**Table of band gaps for crystals that contain indium**

The table lists the band gaps of 8 crystals that contain indium, as calculated with HSE06@PBE in GPAW. Prior to these calculations, the structures had been relaxed with PBE. The mean atomic mass is not a calculated result but follows from the formula.

```
crystal      structure  band gap (eV)  mean atomic mass (u)
Cs2InAgCl6       Fm-3m            2.4                 70.12
GaInN2              Pm            1.2                 53.14
In2CdTe2Se2       Fmm2            0.9                107.88
AlGa4InN6           Cm            2.7                 42.06
Al2InAs3        Cmc2_1            1.7                 65.59
La2InBiO6        P-6m2            2.1                 69.76
ZrAlIn2BO6         R3m            3.3                 41.33
ZnIn2Se4         I-42m            1.6                 87.27
```

The band gap ranges from 0.9 eV for In2CdTe2Se2 to 3.3 eV for ZrAlIn2BO6. A tendency is seen for the band gap to be smaller in crystals whose mean atomic mass is higher. An exception is Cs2InAgCl6: its mean atomic mass is higher than that of GaInN2 (70.12 u against 53.14 u), yet its band gap is larger (2.4 eV against 1.2 eV). The 3 crystals that contain aluminium have a mean band gap of 2.6 eV, the others one of 1.6 eV.